The table lists net spin moment per atom and density of states near the Fermi level for 13 crystals that contain vanadium. We compute all values with PBE in VASP.

<table>
<tr><th>crystal</th><th>structure</th><th>net moment per atom (μB)</th><th>DOS within 0.2 eV of the Fermi level (states/eV per atom)</th></tr>
<tr><td>YHf2V</td><td>Pmm2</td><td>0.36</td><td>1.1</td></tr>
<tr><td>VNiSi</td><td>P-62m</td><td>0.23</td><td>0.9</td></tr>
<tr><td>VRuN2</td><td>P4/mmm</td><td>0.08</td><td>0.9</td></tr>
<tr><td>VWSi2</td><td>Pmc2_1</td><td>0.18</td><td>0.6</td></tr>
<tr><td>VBiSe2O2</td><td>Cmmm</td><td>0.11</td><td>0.5</td></tr>
<tr><td>VSiSnC</td><td>P3m1</td><td>0.79</td><td>0.5</td></tr>
<tr><td>TiVO4</td><td>Cmmm</td><td>0.17</td><td>0.5</td></tr>
<tr><td>VMnB2S6</td><td>R-3</td><td>0.60</td><td>0.5</td></tr>
<tr><td>VAuO2</td><td>R-3m</td><td>0.27</td><td>0.5</td></tr>
<tr><td>VBrN</td><td>Cmmm</td><td>0.19</td><td>0.4</td></tr>
<tr><td>VNCl</td><td>Cmmm</td><td>0.18</td><td>0.4</td></tr>
<tr><td>VSi4SnC4</td><td>P3m1</td><td>0.21</td><td>0.3</td></tr>
<tr><td>Sr2TiVO6</td><td>P4/mmm</td><td>0.09</td><td>0.2</td></tr>
</table>

The net spin moment per atom is largest for VSiSnC (0.79 μB) and smallest for VRuN2 (0.08 μB). Comparing the density of states near the Fermi level with the net spin moment per atom across the table reveals no clear pattern.